# Screening results: band gap, mean nearest-neighbour distance and Fermi velocity for crystals of three elements

Here are 10 crystals of three elements with their band gap, mean nearest-neighbour distance and Fermi velocity. Every value was computed with PW91, and the runs were done in SIESTA.

| crystal | structure | band gap (eV) | mean nearest-neighbour distance (Å) | mean Fermi velocity (×10⁵ m/s) |
|---|---|---|---|---|
| WBrO2 | P4/mmm | 0.00 | 2.09 | 5.723 |
| HfNbN | P3m1 | 0.00 | 2.23 | 3.511 |
| Zn2CoAg | P4/mmm | 0.00 | 2.56 | 4.678 |
| In2SeN | R-3m | 0.00 | 2.59 | 9.218 |
| LiZnPd2 | Heusler | 0.00 | 2.62 | 10.525 |
| InCuPd2 | P-6m2 | 0.00 | 2.62 | 5.533 |
| AlRu2Mo | Heusler | 0.00 | 2.66 | 2.316 |
| ZnCdPt2 | P4/mmm | 0.00 | 2.72 | 10.720 |
| Nb2AlCo | F-43m | 0.00 | 2.73 | 2.095 |
| TaInSe2 | P-6m2 | 0.00 | 2.74 | 4.436 |

There is no clear link between the mean nearest-neighbour distance and the Fermi velocity in these results. Close in mean nearest-neighbour distance (2.72 Å and 2.74 Å), ZnCdPt2 and TaInSe2 still end up well apart in Fermi velocity (10.720 ×10⁵ m/s and 4.436 ×10⁵ m/s). Among these crystals, TaInSe2 has the largest mean nearest-neighbour distance, at 2.74 Å, while WBrO2 has the smallest mean nearest-neighbour distance, at 2.09 Å. Keep in mind that PW91 usually gives band gaps smaller than those found by measurement.